# Table of densities for crystals that contain iodine

The densities of 16 crystals that contain iodine were calculated with PBE. The program was VASP 6.6.1. The results are in the table. The mean atomic mass does not come from the calculations. It is found from the formula alone. With PBE, volumes usually come out slightly too large, and densities slightly too low.

| crystal | structure | mean atomic mass (u) | density (g/cm³) |
|---|---|---|---|
| Na4IN | P2/m | 39 | 2.1 |
| Al3Si2I | Cmmm | 44 | 2.5 |
| B3I2 | Cmmm | 57 | 4.0 |
| Sc3I2 | R-3c | 78 | 4.5 |
| ScGaSI2 | P4/mmm | 80 | 4.5 |
| NaBI4 | I-42m | 90 | 3.3 |
| Ge2I | cubic Laves | 91 | 6.1 |
| CaYI4 | P4/mmm | 106 | 4.7 |
| CuI3 | Pm-3n | 111 | 6.0 |
| KPrI4 | P-6m2 | 115 | 2.6 |
| SrI3 | I4/mmm | 117 | 5.1 |
| YSbI6 | Cmmm | 122 | 5.5 |
| Tl3ICl2 | P3m1 | 135 | 5.9 |
| HoTeI | P6/mmm | 140 | 6.2 |
| AuI3 | ReO3 type | 144 | 5.2 |
| Ta4TeI | F-43m | 163 | 12.6 |

- The density and the mean atomic mass mostly rise together. A crystal with a higher density usually has a higher mean atomic mass.
- Ge2I has a higher density than SrI3 (6.1 g/cm³ against 5.1 g/cm³). Yet its mean atomic mass is lower: 91 u against 117 u.
- The heavier atoms of SrI3 would raise its density. But its volume per atom is 38.1 Å³, compared with 24.8 Å³ for Ge2I. As density is mean atomic mass over volume per atom, the larger volume makes SrI3 the less dense of the two.
- The density ranges from 2.1 g/cm³ for Na4IN to 12.6 g/cm³ for Ta4TeI.